# The defect formation energy, maximum shift of a host atom and maximum gap near the Fermi level of point defects in crystals that contain gallium

Below are calculated values of the defect formation energy, maximum shift of a host atom and maximum gap near the Fermi level for 8 point defects in crystals that contain gallium. The method is PBE, and the program is VASP 6.6.1.

```
crystal     crystal structure                                             defect  defect formation energy (eV)  max. shift of a host atom (Å)  max. gap near the Fermi level (eV)
Sc2GaN3                  Immm                Ga-on-Sc antisite, cell of 30 atoms                         3.837                            0.1                                1.12
Al3Ga2InN6                 Cm  Al-on-Ga antisite (site 2 of 2), cell of 36 atoms                        -1.891                            0.1                                2.08
Al2GaAs2P                P3m1  P-on-As antisite (next to 4 Al), cell of 24 atoms                        -0.270                            0.1                                1.27
GaP               zinc blende                        P vacancy, cell of 31 atoms                         3.506                            0.2                                0.95
Al2Ga2BP5                 R3m   P-on-Ga antisite (site 2 of 2), cell of 30 atoms                         2.560                            0.2                                0.67
AlGa2InO6                  R3                Al-on-In antisite, cell of 40 atoms                        -3.440                            0.3                                2.43
AlGaIn2N4                  Cm          N vacancy (site 6 of 8), cell of 31 atoms                         2.545                            0.4                                1.27
AlGa5As3P3                 Pm         As vacancy (site 2 of 3), cell of 23 atoms                         3.122                            0.6                                0.28
```

The defect formation energy ranges from -3.440 eV for the Al-on-In antisite in AlGa2InO6 to 3.837 eV for the Ga-on-Sc antisite in Sc2GaN3. Crystals with a larger maximum gap near the Fermi level mostly have a lower defect formation energy. There are exceptions. The Ga-on-Sc antisite in Sc2GaN3 does not fit the pattern when set beside the P-on-Ga antisite in Al2Ga2BP5. Its maximum gap near the Fermi level is larger (1.12 eV against 0.67 eV). Its defect formation energy is higher (3.837 eV against 2.560 eV). The mean defect formation energy is -0.929 eV for the 3 crystals that contain indium. It is 2.551 eV for the remaining crystals.

The defects are neutral. Their energies are for atoms exchanged with the pure elements.